**Crystals that contain fluorine: band gaps**

The table lists band gaps for 10 crystals that contain fluorine, calculated with PBE+D3(BJ) in VASP. Mean atomic mass comes from the formula, not from the calculations.

```
crystal         structure  band gap (eV)  mean atomic mass (u)
TaCuF3   cubic perovskite            0.0                  60.3
BaF2             fluorite            6.7                  58.4
ZrF2                 P3m1            0.3                  43.1
ScSF                P-6m2            1.1                  32.0
Cl3F                 P2/m            0.8                  31.3
CaF4               I4/mmm            0.0                  23.2
Na2F            CdI2 type            0.0                  21.7
KBF3                 P3m1            0.0                  21.4
BeC2F2              P-3m1            0.0                  14.2
HF                     P1            6.6                  10.0
```

Sorting by mean atomic mass leaves the band gap without a clear pattern.